**Calculated gap between filled and empty levels and maximum atomic spin moment for point defects in crystals that contain titanium**

Listed here are the gap between filled and empty levels and maximum atomic spin moment of 11 point defects in crystals that contain titanium. All values were obtained from HSEsol calculations run in the unnamed plane-wave code. Structural relaxation was done separately with PBEsol, and the relaxed structures were used as input.

```
crystal	crystal structure	defect	gap between filled and empty levels (eV)	max. spin moment of an atom (μB)
SrTiO3	I4/mcm	Ti vacancy, cell of 39 atoms	0.0	0.5
Ba2TiSnO6	Amm2	Ba vacancy, cell of 29 atoms	0.0	0.2
BaSrTi2O6	R3m	Ti vacancy (site 1 of 2), cell of 29 atoms	0.0	0.6
ZrTiPb2O6	Pmm2	Ti-on-Pb antisite, cell of 30 atoms	1.2	0.8
La2TiBiO6	R3	Sn-doped, cell of 40 atoms	1.4	0.1
Ti2SnO6	C2	Sb-doped, cell of 36 atoms	1.2	0.2
ZrHfTiGeO8	I-4	Nb-doped, cell of 48 atoms	1.9	0.6
ZrHf2TiO8	P-42m	Ta-doped, cell of 48 atoms	0.8	0.4
TiNi4SiO8	F-43m	Sb-doped, cell of 28 atoms	0.5	1.7
HfTiO4	Pc	Ti vacancy, cell of 23 atoms	0.9	0.8
BaTiO3	P4mm	Ba vacancy, cell of 29 atoms	0.0	0.4
```

A mean gap between filled and empty levels of 0.0 eV is obtained for the 3 crystals that contain barium, compared with 1.0 eV for the others. No clear relation between gap between filled and empty levels and maximum atomic spin moment is seen in this table.